Table of maximum atomic spin moments for crystals that contain cobalt

Listed here are 8 crystals that contain cobalt together with their maximum atomic spin moments, which were obtained from r2SCAN calculations in VASP. For every crystal, the structure entering these calculations had first been relaxed with LDA. The column of mean atomic masses is derived from the formulas rather than computed.

```json
[
  {"crystal": "CdCoF4", "structure": "P4/mmm", "mean atomic mass (u)": 41.22, "max. spin moment of an atom (μB)": 2.76},
  {"crystal": "Fe2CoNiB2", "structure": "Fmm2", "mean atomic mass (u)": 41.82, "max. spin moment of an atom (μB)": 2.25},
  {"crystal": "Mn2Co4SnSb", "structure": "R-3m", "mean atomic mass (u)": 73.26, "max. spin moment of an atom (μB)": 3.46},
  {"crystal": "CoRh", "structure": "R-3m", "mean atomic mass (u)": 80.92, "max. spin moment of an atom (μB)": 2.08},
  {"crystal": "Co3Ag3Sn2", "structure": "R3m", "mean atomic mass (u)": 92.23, "max. spin moment of an atom (μB)": 1.90},
  {"crystal": "CoWAs", "structure": "P4/nmm", "mean atomic mass (u)": 105.90, "max. spin moment of an atom (μB)": 0.59},
  {"crystal": "CoIrRu", "structure": "P3m1", "mean atomic mass (u)": 117.41, "max. spin moment of an atom (μB)": 1.80},
  {"crystal": "Co2PtIr2Ru", "structure": "Pm", "mean atomic mass (u)": 133.08, "max. spin moment of an atom (μB)": 1.94}
]
```

Among these crystals, Mn2Co4SnSb has the largest maximum atomic spin moment, 3.46 μB, and CoWAs the smallest maximum atomic spin moment, 0.59 μB. There is a general tendency for the mean atomic mass to be lower where the maximum atomic spin moment is larger. Compared with CoWAs, Co2PtIr2Ru has a larger maximum atomic spin moment (1.94 μB vs. 0.59 μB) and still a higher mean atomic mass (133.08 u vs. 105.90 u), contrary to the trend.